Table of density and elastic constant C12 for crystals of space group I4/mmm

The table below gives density and elastic constant C12 for 6 crystals of space group I4/mmm, all calculated with MACE-MPA-0 using MACE.

```
crystal,density (g/cm³),C12 (GPa)
NbMo4,9.6,190.99
Ta2Te5,4.7,53.61
YSc2InN4,5.7,98.92
Al3Cu4,6.0,113.31
GaPb2,9.7,31.71
GaNi7P2,7.6,127.92
```

I looked for a link between elastic constant C12 and density here and did not find a clear one. Elastic constant C12 ranges from 31.71 GPa for GaPb2 up to 190.99 GPa for NbMo4.